### Minimum direct gaps, crystals that contain nitrogen

The table lists minimum direct gaps for 7 crystals that contain nitrogen, calculated with WC in GPAW. All structures had been relaxed with HSE06 before these calculations. The mean atomic mass is fixed by the formula and is not a result of the runs.

```
crystal,structure,mean atomic mass (u),minimum direct gap (eV)
Si3Sn3N8,C2,39.46,1.52
SrZrN2,R-3m,51.71,0.73
AlBPN,P3m1,20.69,1.30
InAlN2,P3m1,42.45,1.00
SiN2,Pa-3,18.70,5.88
Hf2CN4,P-3m1,60.72,2.61
Hf3Si3N8,C2,52.27,1.79
```

No clear relation between minimum direct gap and mean atomic mass shows in this table. The 3 crystals that contain silicon have a mean minimum direct gap of 3.06 eV, the rest 1.41 eV.